The table below lists 10 films that contain boron with their work function and density of states near the Fermi level. All values were calculated with WC in GPAW. All calculations start from structures relaxed beforehand with PBEsol.

| crystal | crystal structure | film | work function (eV) | DOS within 0.2 eV of the Fermi level (states/eV per atom) |
|---|---|---|---|---|
| B7Sb2As5(110) | – | 12 Å, Sb at the surface | 4.49 | 0.062 |
| Co2B(101) | – | 8 Å, B at the surface | 4.80 | 1.191 |
| B3SbP2(110) | – | 10 Å, Sb at the surface | 4.05 | 0.188 |
| CoRuMoB4(001) | – | 12 Å, Ru at the surface | 5.12 | 0.341 |
| TaB(001) | Cmcm | 9.4 Å | 3.67 | 0.281 |
| Co3BP2(100) | – | 8 Å, B at the surface | 4.93 | 0.630 |
| Co2MoB4(001) | – | 12 Å, Co at the surface | 5.13 | 0.407 |
| FeB(001) | Pnma | 7.9 Å | 4.83 | 0.676 |
| FeCoB(010) | Ima2 | 7.5 Å | 3.49 | 0.852 |
| FeB4(010) | Pnnm | 5.3 Å | 5.94 | 0.491 |

Knowing the density of states near the Fermi level of a crystal here does not tell you much about its work function.